The following table contains calculated values: the density and formation energy of 20 crystals of four elements, obtained with SevenNet-0+D3(BJ) in SevenNet.

| crystal | structure | density (g/cm³) | formation energy (eV/atom) |
|---|---|---|---|
| La3GdPt4Bi4 | P-43m | 11.4 | -1.0189 |
| LiNbSb2O6 | P4mm | 5.0 | -1.7011 |
| YSc2AlN4 | I-4m2 | 4.7 | -1.7103 |
| Mg2Zn2CdO5 | R3m | 4.8 | -1.8642 |
| TaBi2SbO8 | Cm | 8.6 | -1.8989 |
| TiSnPb2O6 | P2_1/c | 8.7 | -1.9663 |
| ZrGePb2O6 | Amm2 | 8.0 | -1.9961 |
| ZrGePb2O6 | I4mm | 8.7 | -2.0292 |
| Sc2Cd3SnO8 | Cm | 5.7 | -2.0500 |
| CaTaSbO6 | F-43m | 6.0 | -2.3944 |
| Rb2KNb3O9 | P3m1 | 5.1 | -2.4864 |
| Al4SiSnO10 | Amm2 | 4.2 | -2.7312 |
| Sr2TaInO6 | Fm-3m | 6.8 | -2.7683 |
| Ba2LaNbO6 | Amm2 | 5.6 | -2.9901 |
| SrSc2ZrO6 | P4/mmm | 4.8 | -2.9920 |
| Y2TaNbO8 | P-1 | 6.0 | -3.1737 |
| Ba3HfTi2O9 | Pmm2 | 6.7 | -3.3130 |
| Ba2HfTiO6 | P4/mmm | 7.2 | -3.3578 |
| LaY5Nb2O14 | C2/m | 5.6 | -3.3834 |
| LaLuY2O6 | Pm | 7.0 | -3.6162 |

No clear connection between the density and the formation energy can be seen among these crystals. Of the crystals listed, La3GdPt4Bi4 has the highest formation energy, -1.0189 eV/atom, and LaLuY2O6 the lowest, -3.6162 eV/atom.